## Comparing films with (11-20) faces that contain selenium by surface energy, electron affinity and band gap

Here the calculated surface energy, electron affinity and band gap are shown for 12 films with (11-20) faces that contain selenium. The values come from PBE calculations carried out in GPAW 26.7.0.

```
crystal             crystal structure    film  surface energy (J/m²)  electron affinity (eV)  band gap (eV)
Li4SeS(11-20)                    R-3m   4.2 Å                   0.41                   1.926            3.2
ZnBeSe2(11-20)                   P3m1   3.9 Å                   0.21                   2.949            3.3
Ca2TeSe(11-20)                   R-3m   6.5 Å                   0.71                   2.965            1.1
BeSe(11-20)                  wurtzite   7.3 Å                   0.43                   2.972            3.2
TlBiSe2(11-20)                   R-3m   4.3 Å                   0.17                   3.306            1.6
Mg3Se2S(11-20)                   P3m1   8.3 Å                   0.46                   3.389            2.9
MgZn2SeS2(11-20)                 P3m1   5.9 Å                   0.40                   3.545            2.5
Sn3Te2Se(11-20)                 P-3m1   4.5 Å                   0.15                   3.706            1.0
MgCd3Te2Se2(11-20)               P3m1   9.0 Å                   0.20                   3.958            1.6
Ge2SnTe2Se(11-20)                P3m1   8.4 Å                   0.21                   4.057            0.7
PdTeSe(11-20)                    P3m1   3.9 Å                   0.35                   4.062            0.4
CdSe(11-20)                 NiAs type  10.2 Å                   0.20                   4.840            0.7
```

The two ends of the electron affinity column are CdSe(11-20), whose value of 4.840 eV is the largest, and Li4SeS(11-20), whose value of 1.926 eV is the smallest. As a general tendency, the electron affinity and the band gap move in opposite directions: crystals whose electron affinity is larger usually have a smaller band gap. Ca2TeSe(11-20) and Mg3Se2S(11-20) are one counterexample. The electron affinity of Mg3Se2S(11-20) (3.389 eV) is larger than that of Ca2TeSe(11-20) (2.965 eV), but the band gap of Mg3Se2S(11-20) (2.9 eV) is larger than that of Ca2TeSe(11-20) (1.1 eV).